The following values of band gaps for 7 crystals that contain caesium are calculated, not measured. The calculations used PBE+SOC as implemented in GPAW 26.7.0. These calculations start from structures that had already been relaxed with PBEsol. The mean atomic mass is not a calculated result but follows directly from the formula.

```
crystal           band gap (eV)  mean atomic mass (u)
Cs2GeI6 (Fm-3m)             0.0                 122.2
Cs2PtI6 (Fm-3m)             0.3                 135.8
CsCu2Br3 (Cmcm)             1.8                  83.3
CsRbPtI6 (F-43m)            0.2                 130.5
Cs2SnI6 (Fm-3m)             0.0                 127.3
CsK3Se6 (Cm)                0.7                  72.4
CsAuSe (Cmcm)               1.6                 136.3
```

Knowing the band gap of a crystal in this set gives little indication of its mean atomic mass.